## Crystals that contain calcium: elastic constant C44 and Poisson's ratio

The table lists the elastic constant C44 and Poisson's ratio of 9 crystals that contain calcium. The values were calculated with LDA in the unnamed plane-wave code.

```
crystal	structure	C44 (GPa)	Poisson's ratio
CaSiF6	Fm-3m	10.69	0.328
CaZnO2	P3m1	19.47	0.402
CaMoO4	I4_1/a	36.03	0.323
CaBiAsO6	P312	49.17	0.293
Ca2TiRuO6	P4/mmm	66.78	0.308
SrCaSn2O6	P4/mmm	73.27	0.273
CaSn2PbO6	P4/mmm	73.71	0.281
CaCoNiSi2	I-4m2	89.75	0.279
CaTi2PbO6	P4/mmm	99.59	0.273
```

The elastic constant C44 and the Poisson's ratio tend to move in opposite directions. A higher elastic constant C44 usually goes with a lower Poisson's ratio. CaCoNiSi2 goes against this tendency when set beside SrCaSn2O6. Its elastic constant C44 is higher (89.75 GPa against 73.27 GPa). Its Poisson's ratio is higher (0.279 against 0.273).